**Comparing density, mean nearest-neighbour distance and formation energy across crystals of two elements**

I calculated the density, mean nearest-neighbour distance and formation energy of 13 crystals of two elements with PET-MAD-S 1.6. The program used was UPET 0.3.1. The results are collected in the table. The calculations did not produce the mean atomic mass. It was worked out from the formula.

| crystal | mean atomic mass (u) | density (g/cm³) | mean nearest-neighbour distance (Å) | formation energy (eV/atom) |
|---|---|---|---|---|
| PdS (P4_2/mmc) | 69 | 6.121 | 2.32 | -0.5039 |
| Sb2Te3 (Immm) | 125 | 6.513 | 3.04 | 0.0007 |
| Si2C (C222_1) | 23 | 3.069 | 1.93 | 0.4171 |
| Ta2C (Fd-3m) | 125 | 14.906 | 2.17 | -0.6381 |
| W5Mo (Cmmm) | 169 | 17.651 | 2.74 | -0.0027 |
| InN (WC type) | 64 | 8.178 | 2.36 | 0.4143 |
| PtSe (NiAs type) | 137 | 12.093 | 2.67 | -0.0313 |
| Li2Pd (P6/mmm) | 40 | 4.880 | 2.51 | -0.3477 |
| CuAu3 (Pmm2) | 164 | 16.554 | 2.79 | 0.0333 |
| IrRu (WC type) | 147 | 17.474 | 2.68 | -0.0355 |
| CuSe (P6_3/mmc) | 71 | 5.936 | 2.37 | -0.1834 |
| ZnPd (P4/mmm) | 86 | 10.230 | 2.63 | -0.6025 |
| TiW (Cmmm) | 116 | 11.932 | 2.72 | -0.0547 |

- Most crystals with a higher mean atomic mass also show a higher density. This does not have to hold for every pair.
- The trend does not hold for Sb2Te3 and ZnPd. Sb2Te3 has a mean atomic mass of 125 u, while ZnPd has 86 u. However, Sb2Te3 has a density of 6.513 g/cm³, which is lower than the 10.230 g/cm³ of ZnPd.
- Density is the mean atomic mass over the volume per atom. For Sb2Te3, the mean atomic mass is higher than for ZnPd. However, each atom of Sb2Te3 occupies 31.935 Å³, while each atom of ZnPd occupies only 13.943 Å³. This extra room makes Sb2Te3 the less dense of the two.
- Another case is CuSe compared with InN. Here CuSe has 71 u for the mean atomic mass and InN has 64 u. For the density, the value of CuSe is 5.936 g/cm³ and that of InN is 8.178 g/cm³. This means that CuSe has the higher mean atomic mass but a lower density.
- Why is CuSe less dense than InN, even with its heavier atoms? The answer lies in the volume per atom. In CuSe it is 19.934 Å³. In InN it is 13.079 Å³. The larger volume outweighs the extra mass.
- The highest density in the table belongs to W5Mo (17.651 g/cm³). The lowest density belongs to Si2C (3.069 g/cm³).